The following 13 crystals of space group Amm2 are listed with their maximum zone-centre phonon frequency without LO shift and volume per atom, as calculated in MACE 0.3.16 with MACE-MPA-0.

| crystal | max. phonon at Γ, no LO shift (cm⁻¹) | volume per atom (Å³) |
|---|---|---|
| NaLaHf2Te6 | 163.39 | 36.0 |
| Hf3Ti3Al2Ni | 280.17 | 17.9 |
| SrNd4PbO8 | 517.56 | 17.2 |
| Fe3Mo3Sn2 | 186.64 | 15.6 |
| TiAl4Mo | 345.06 | 15.4 |
| NbWSi3Ge | 369.90 | 14.3 |
| RbLuTi2O6 | 764.35 | 12.4 |
| Ti5NbO10 | 533.62 | 12.0 |
| Ta2NbN3 | 527.44 | 10.9 |
| Ti4Ta4CN7 | 633.08 | 10.2 |
| TaV2CN2 | 586.58 | 9.7 |
| Fe3CoNi2B6 | 717.29 | 7.8 |
| FeCoB2 | 716.63 | 7.8 |

As a tendency, volume per atom is smaller in crystals whose maximum zone-centre phonon frequency without LO shift is higher. Compare RbLuTi2O6 and TaV2CN2: maximum zone-centre phonon frequency without LO shift 764.35 cm⁻¹ against 586.58 cm⁻¹, volume per atom 12.4 Å³ against 9.7 Å³. Here the higher maximum zone-centre phonon frequency without LO shift comes with a volume per atom that is larger.